# Results for crystals of space group Pmmm: maximum atomic spin moment and mean nearest-neighbour distance

The calculations used PBEsol as implemented in VASP. They were carried out for 7 crystals of space group Pmmm. The table gives the resulting maximum atomic spin moment and mean nearest-neighbour distance.

```
crystal      max. spin moment of an atom (μB)  mean nearest-neighbour distance (Å)
BaSrMn2O5                                3.23                               2.0845
ZnFeTe2                                  2.85                               2.7625
MnFe2Co4Ni5                              2.69                               2.4495
TiCrCN                                   2.13                               2.0617
Co3W                                     1.33                               2.4428
SrCaZrVO6                                0.89                               2.1029
ZrCo7Si8                                 0.36                               2.3563
```

The maximum atomic spin moment and the mean nearest-neighbour distance show no clear relation in this table. ZnFeTe2 has the largest mean nearest-neighbour distance of the table, 2.7625 Å. TiCrCN has the smallest, 2.0617 Å.